# Crystals that contain gallium: calculated effective electron mass and effective hole mass

The effective electron mass and effective hole mass in this table belong to 21 crystals that contain gallium and result from calculations with PBE+D3(BJ) in CP2K 2026.2. The structures come from an earlier relaxation with PBE, not with the method used here.

```
crystal      structure  electron mass (mₑ)  hole mass (mₑ)
AlGa6InP8           Pm               0.115           0.218
Lu4AlGa3O12         R3               0.343           2.024
AlGaO3              Cm               0.306           4.059
Ga3AlN4             Pm               0.202           0.541
AlGaSbP             Cm               0.114           0.462
Al8GaInAs10         Cm               0.088           0.396
Al4GaAs5           R3m               0.087           0.186
Li2GaInO4       C222_1               0.380           1.364
Al6GaAs7           R3m               0.098           0.215
GaIn2BiSe6          R3               0.239           0.565
LuGa3O6             Cm               0.259           0.972
AlGaInP3            Cc               0.117           0.234
Lu4Al3GaO12         R3               0.408           1.779
Al4Ga3As7          R3m               0.056           0.144
Al8GaInSb10         Cm               0.074           0.136
AlGaCu2Te4         I-4               0.049           0.126
Al3Ga2As3P2         Cm               0.257           0.213
Al2GaInSb4       P-4m2               0.026           0.060
Al2Ga6P7N           Pm               0.145           0.224
Al2GaInO6           R3               0.278           2.014
GaAlN2            P3m1               0.252           0.694
```

Sort the table by effective electron mass, and the effective hole mass mostly increases along with it. Al3Ga2As3P2 does not fit this tendency: its effective electron mass is larger than that of AlGaSbP (0.257 mₑ against 0.114 mₑ), yet its effective hole mass is smaller, 0.213 mₑ against 0.462 mₑ. If you average the effective hole mass over the 6 crystals that contain oxygen, you get 2.035 mₑ. For the remaining crystals you get 0.294 mₑ.